For 7 crystals that contain lanthanum, the table gives density, formation energy and mean nearest-neighbour distance. Everything in it was computed with r2SCAN in the unnamed plane-wave code. The values for mean atomic mass follow from the formula alone and weren't calculated.

```
crystal    structure  mean atomic mass (u)  density (g/cm³)  formation energy (eV/atom)  mean nearest-neighbour distance (Å)
LaLuY2O6       I-42m                 58.77            6.639                       -3.46                                 2.24
LaGa            Cmcm                104.32            6.175                       -0.69                                 2.93
LaAl2GaO6         R3                 35.86            5.719                       -2.99                                 1.96
LaNi2Ge2      I4/mmm                 80.31            7.696                       -0.70                                 2.55
LaInO3          R-3c                 60.35            7.118                       -2.76                                 2.19
LaTa2AgO7      I-4m2                 65.52            7.375                       -2.88                                 2.04
LaInCu2      Heusler                 95.21            7.859                       -0.29                                 2.97
```

As a rule, a larger mean nearest-neighbour distance goes along with a higher mean atomic mass in this table, though it doesn't hold for every pair. LaLuY2O6 and LaTa2AgO7 go against it. The mean nearest-neighbour distance of LaLuY2O6 is larger than that of LaTa2AgO7 (2.24 Å and 2.04 Å), but the mean atomic mass of LaLuY2O6 is lower: 58.77 u compared with 65.52 u. The mean nearest-neighbour distance ranges from 1.96 Å for LaAl2GaO6 up to 2.97 Å for LaInCu2.